### Crystals that contain iridium and their maximum atomic spin moment, basal-plane product of resistivity and mean free path and mean nearest-neighbour distance

The table below lists maximum atomic spin moment, basal-plane product of resistivity and mean free path and mean nearest-neighbour distance for 15 crystals that contain iridium. All values were calculated with PBE in VASP.

| crystal | max. spin moment of an atom (μB) | basal-plane product of resistivity and mean free path (×10⁻¹⁶ Ω m²) | mean nearest-neighbour distance (Å) |
|---|---|---|---|
| AlCo2Ir (P4/mmm) | 1.1 | 7.217 | 2.50 |
| Co2IrRu (P4/mmm) | 0.9 | 4.642 | 2.59 |
| Co2NiIr (P3m1) | 1.8 | 5.979 | 2.50 |
| CoIr (NiAs type) | 1.5 | 5.823 | 2.60 |
| Co2AgIr (P3m1) | 1.8 | 6.956 | 2.53 |
| CoIr (P-3m1) | 1.8 | 4.709 | 2.55 |
| Co2AgIr (P4/mmm) | 1.9 | 6.592 | 2.65 |
| Co2Ir (I4/mmm) | 1.5 | 4.508 | 2.52 |
| Co2RhIr (R-3m) | 1.7 | 4.254 | 2.60 |
| Co3Ir (P-6m2) | 1.7 | 6.468 | 2.50 |
| CoIr (P4/mmm) | 0.9 | 4.214 | 2.60 |
| CuAgPtIr (P3m1) | 0.3 | 6.901 | 2.72 |
| Co2NiIr (R-3m) | 1.8 | 5.185 | 2.52 |
| FeNi2Ir (P-3m1) | 2.7 | 6.071 | 2.54 |
| CoCuAgIr (P3m1) | 1.8 | 6.887 | 2.59 |

The basal-plane product of resistivity and mean free path ranges from 4.214 ×10⁻¹⁶ Ω m² for CoIr (P4/mmm) to 7.217 ×10⁻¹⁶ Ω m² for AlCo2Ir. There is no clear link between basal-plane product of resistivity and mean free path and maximum atomic spin moment among these crystals.

For the 4 crystals that contain silver, I get a mean basal-plane product of resistivity and mean free path of 6.834 ×10⁻¹⁶ Ω m². The remaining ones give 5.370 ×10⁻¹⁶ Ω m². With 6.901 ×10⁻¹⁶ Ω m² and 6.887 ×10⁻¹⁶ Ω m², CuAgPtIr and CoCuAgIr are close in basal-plane product of resistivity and mean free path. In maximum atomic spin moment they are not, at 0.3 μB against 1.8 μB.